The table listed the band gap, electron affinity and ionisation energy of 9 single layers, calculated with PBE+D3 in GPAW. The crystal structures had been relaxed beforehand with r2SCAN+D3(BJ).

| crystal | band gap (eV) | electron affinity (eV) | ionisation energy (eV) |
|---|---|---|---|
| PbF4 | 2.9 | 7.7 | 10.52 |
| SnS2 | 1.6 | 5.1 | 6.79 |
| Sb4Te3Se3 | 0.6 | 4.3 | 4.91 |
| GaTeCl | 2.4 | 4.2 | 6.57 |
| BiSbTe2Se | 0.8 | 4.2 | 4.96 |
| BiSbTe3 | 0.9 | 4.1 | 4.97 |
| CdCl2 | 4.0 | 3.9 | 7.95 |
| As2Se3 | 1.9 | 3.3 | 5.15 |
| AuBr | 2.2 | 2.8 | 5.06 |

The table showed a tendency for crystals of larger band gap to have a higher ionisation energy. Compared with SnS2, AuBr had a larger band gap, 2.2 eV against 1.6 eV, but a lower ionisation energy, 5.06 eV against 6.79 eV, contrary to the tendency.

Of the crystals listed, PbF4 had the highest ionisation energy, 10.52 eV, and Sb4Te3Se3 had the lowest ionisation energy, 4.91 eV. The 3 crystals that contain antimony had a mean ionisation energy of 4.95 eV, the others a mean of 7.01 eV.